Density of states near the Fermi level and Fermi velocity for a set of crystals that contain selenium

Each of the 9 crystals that contain selenium in the table was calculated with HSE06 using the unnamed plane-wave code, and the columns give their density of states near the Fermi level and Fermi velocity. Before these calculations, the structures were relaxed with a different method, r2SCAN.

| crystal | DOS within 0.2 eV of the Fermi level (states/eV per atom) | mean Fermi velocity (×10⁵ m/s) |
|---|---|---|
| TiSe (NiAs type) | 0.44 | 3.2 |
| Sc2TeSe (R-3m) | 0.43 | 3.9 |
| GaSe (zinc blende) | 0.65 | 4.7 |
| Sc2SeS (R-3m) | 0.38 | 4.9 |
| HgSe (rock salt) | 0.43 | 6.1 |
| Sc2PSe (R-3m) | 0.32 | 6.7 |
| Sc2AsSe (R-3m) | 0.34 | 6.8 |
| GaSe (P6_3/mmc) | 0.27 | 7.2 |
| GaSe (rock salt) | 0.39 | 10.0 |

If the crystals are compared in pairs, the one with the higher Fermi velocity mostly has the lower density of states near the Fermi level. An exception is found in GaSe (rock salt) and Sc2PSe, where the crystal with the higher Fermi velocity, GaSe (rock salt) (10.0 ×10⁵ m/s against 6.7 ×10⁵ m/s), has the higher density of states near the Fermi level, 0.39 states/eV per atom against 0.32 states/eV per atom. The highest density of states near the Fermi level in the table belongs to GaSe (zinc blende) (0.65 states/eV per atom), the lowest to GaSe (P6_3/mmc) (0.27 states/eV per atom).